The following values of net spin moment per atom and density of states near the Fermi level were obtained from r2SCAN+rVV10 calculations in VASP for 8 crystals of the Cu3Au type. Before these calculations, the structures were relaxed with PBE.

| crystal | net moment per atom (μB) | DOS within 0.2 eV of the Fermi level (states/eV per atom) |
|---|---|---|
| FeNi3 | 1.3 | 0.597 |
| MnNi3 | 1.4 | 0.484 |
| FePd3 | 1.1 | 0.622 |
| CoPd3 | 0.8 | 1.547 |
| Fe3Pt | 2.3 | 0.958 |
| FeCo3 | 2.0 | 0.586 |
| MnPt3 | 1.2 | 0.724 |
| Mn3Pt | 2.6 | 0.971 |

- No clear connection between the density of states near the Fermi level and the net spin moment per atom can be seen among these crystals.
- Separating the 3 crystals that contain platinum from the rest gives a mean net spin moment per atom of 2.0 μB for the former and 1.3 μB for the latter.
- Of all crystals listed, Mn3Pt has the largest net spin moment per atom (2.6 μB), while CoPd3 has the smallest (0.8 μB).